The table that follows gathers 11 point defects in crystals that contain indium together with their maximum shift of a host atom and outward shift of the neighbours. The values are not measured but calculated, with PBEsol as implemented in VASP.

```
crystal     crystal structure                                                                      defect  max. shift of a host atom (Å)  mean outward shift of neighbours (Å)
AlIn2N3                  P3m1                           In-on-Al antisite (site 2 of 2), cell of 36 atoms                           0.22                                  0.21
Ga5InP6                  Pmm2                                   P vacancy (site 2 of 4), cell of 23 atoms                           0.43                                 -0.20
GaIn3O6                    R3                                         In-on-Ga antisite, cell of 40 atoms                           0.15                                  0.12
ScAlGaInO6                 R3                                         In-on-Ga antisite, cell of 40 atoms                           0.17                                  0.11
Al2InSb3                 P3m1                 In-on-Sb antisite (next to 3 Al and 1 In), cell of 24 atoms                           0.11                                  0.00
Ga3InSb4                P-4m2                           Sb-on-Ga antisite (site 1 of 2), cell of 32 atoms                           0.31                                  0.24
Ga2InSbAs2               Imm2  Ga-on-In antisite, −1% biaxial strain in the (001) plane, cell of 30 atoms                           0.14                                 -0.13
InAgS2                  I-42d                                                 S vacancy, cell of 31 atoms                           0.74                                  0.13
In2AsP                     Cm                           In-on-As antisite (site 3 of 3), cell of 24 atoms                           0.20                                  0.11
GaInSbAs                   Pm                                  In vacancy (site 2 of 3), cell of 23 atoms                           0.30                                 -0.29
Ga2InN3                  P3m1                           In-on-Ga antisite (site 4 of 4), cell of 36 atoms                           0.17                                  0.16
```

The maximum shift of a host atom gives little indication of the outward shift of the neighbours here. The two do not appear to be related in any clear way. Of the crystals in the table, the S vacancy in InAgS2 has the largest maximum shift of a host atom, 0.74 Å, and the In-on-Sb antisite in Al2InSb3 the smallest, 0.11 Å.